Crystals of space group P4/mmm compared by bulk modulus, elastic constant C33 and Poisson's ratio

The table lists the bulk modulus, elastic constant C33 and Poisson's ratio of 13 crystals of space group P4/mmm, calculated with AM05 in SIESTA 5.4.2. The mean atomic masses are determined by the formulas, not by the calculations.

<table>
<tr><th>crystal</th><th>bulk modulus (GPa)</th><th>C33 (GPa)</th><th>mean atomic mass (u)</th><th>Poisson's ratio</th></tr>
<tr><td>ZrSF2</td><td>88.6</td><td>311</td><td>40.32</td><td>0.3035</td></tr>
<tr><td>KGeI2Br</td><td>21.6</td><td>51</td><td>89.09</td><td>0.2686</td></tr>
<tr><td>TaNbC2</td><td>338.0</td><td>719</td><td>74.47</td><td>0.2399</td></tr>
<tr><td>CsPbIF2</td><td>30.1</td><td>48</td><td>101.00</td><td>0.3266</td></tr>
<tr><td>RbMg4As2P</td><td>26.3</td><td>39</td><td>45.44</td><td>0.2596</td></tr>
<tr><td>TaMoC2</td><td>354.4</td><td>743</td><td>75.23</td><td>0.2533</td></tr>
<tr><td>TiSF2</td><td>97.8</td><td>286</td><td>29.48</td><td>0.2767</td></tr>
<tr><td>Ba2ZrSnO6</td><td>145.8</td><td>292</td><td>58.06</td><td>0.2305</td></tr>
<tr><td>MgZr2N3Cl</td><td>163.6</td><td>351</td><td>40.60</td><td>0.3065</td></tr>
<tr><td>CsMg4As2P</td><td>29.2</td><td>41</td><td>51.37</td><td>0.2074</td></tr>
<tr><td>KBaI2Br</td><td>13.8</td><td>39</td><td>102.03</td><td>0.3456</td></tr>
<tr><td>MgZr2As3Cl</td><td>86.5</td><td>201</td><td>66.71</td><td>0.2763</td></tr>
<tr><td>HfSF2</td><td>104.2</td><td>352</td><td>62.14</td><td>0.2954</td></tr>
</table>

Crystals with a higher bulk modulus tend to have a higher elastic constant C33. The tendency does not hold for CsMg4As2P and KGeI2Br. The bulk modulus of CsMg4As2P, 29.2 GPa, is higher than that of KGeI2Br, 21.6 GPa, but its elastic constant C33, 41 GPa, is lower than the 51 GPa of KGeI2Br. In the series TiSF2 286 GPa, ZrSF2 311 GPa, HfSF2 352 GPa, one element is replaced at each step by the next element down its group, and the elastic constant C33 increases every time.